**Table of mean nearest-neighbour distance and surface energy for films with (11-20) faces that contain nitrogen**

This table contains 7 films with (11-20) faces that contain nitrogen. Their mean nearest-neighbour distance and surface energy were not taken from experiment but calculated with CHGNet 0.3.0 in the chgnet package.

```
crystal           crystal structure   film  mean nearest-neighbour distance (Å)  surface energy (J/m²)
AlN(11-20)                 wurtzite  9.4 Å                               1.8561                   1.67
InAlN2(11-20)                   R3m  6.6 Å                               1.9180                   0.87
ZrRuN2(11-20)                  R-3m  5.0 Å                               2.1038                   0.59
Al2In2P3N(11-20)               P3m1  5.8 Å                               2.2775                   0.41
AlInSbN(11-20)                 P3m1  5.8 Å                               2.1191                   0.22
Ga2PN(11-20)                   P3m1  7.1 Å                               2.0392                   0.21
GaAlN2(11-20)                   R3m  6.3 Å                               1.8536                   1.33
```

A tendency is seen for the mean nearest-neighbour distance to be smaller where the surface energy is higher. Against this tendency, the mean nearest-neighbour distance of Al2In2P3N(11-20) (2.2775 Å) is larger than that of Ga2PN(11-20) (2.0392 Å), even though the surface energy of Al2In2P3N(11-20) (0.41 J/m²) is higher than that of Ga2PN(11-20) (0.21 J/m²). At the upper end of the range of mean nearest-neighbour distance lies Al2In2P3N(11-20) with 2.2775 Å. At the lower end lies GaAlN2(11-20) with 1.8536 Å.